For 12 crystals that contain tungsten, the mean nearest-neighbour distance and density below were calculated with PET-MAD-S 1.6+D3(BJ) in UPET 0.3.1. Mean atomic masses are taken from the formula and were not calculated.

\begin{tabular}{lrrrr}
\hline
crystal & structure & mean nearest-neighbour distance (Å) & density (g/cm³) & mean atomic mass (u) \\
\hline
AlWO4 & C2/m & 1.8901 & 7.727 & 45.80 \\
W3MoS8 & P-6m2 & 2.4071 & 6.976 & 75.33 \\
WMoSeS3 & Pm & 2.4238 & 6.811 & 75.82 \\
Cu2WSe2S2 & Cmm2 & 2.2846 & 5.581 & 76.14 \\
WMoSe2S2 & P3m1 & 2.4482 & 7.236 & 83.64 \\
WMoTeSeS2 & P3m1 & 2.4848 & 7.556 & 91.75 \\
W4Se3S5 & P3m1 & 2.4486 & 8.282 & 94.38 \\
WSeS & Cm & 2.4452 & 8.424 & 98.29 \\
WMoSe4 & Pmmn & 2.5214 & 7.926 & 99.28 \\
WMoTe2S2 & Cm & 2.5113 & 7.789 & 99.85 \\
W4Se7S & Cm & 2.4968 & 8.923 & 110.02 \\
W3MoTe4Se4 & Pmm2 & 2.5843 & 8.721 & 122.81 \\
\hline
\end{tabular}

The mean nearest-neighbour distance tends to be larger where the mean atomic mass is higher. Compare WSeS and WMoTeSeS2: the mean atomic mass is 98.29 u against 91.75 u, the mean nearest-neighbour distance 2.4452 Å against 2.4848 Å, so WSeS combines a higher mean atomic mass with a mean nearest-neighbour distance that is smaller. The tendency also fails for W4Se7S and WMoSe4. Although the mean atomic mass of W4Se7S is higher (110.02 u against 99.28 u), its mean nearest-neighbour distance is smaller (2.4968 Å against 2.5214 Å for WMoSe4). W3MoTe4Se4 has the largest mean nearest-neighbour distance in the table (2.5843 Å), and AlWO4 has the smallest (1.8901 Å).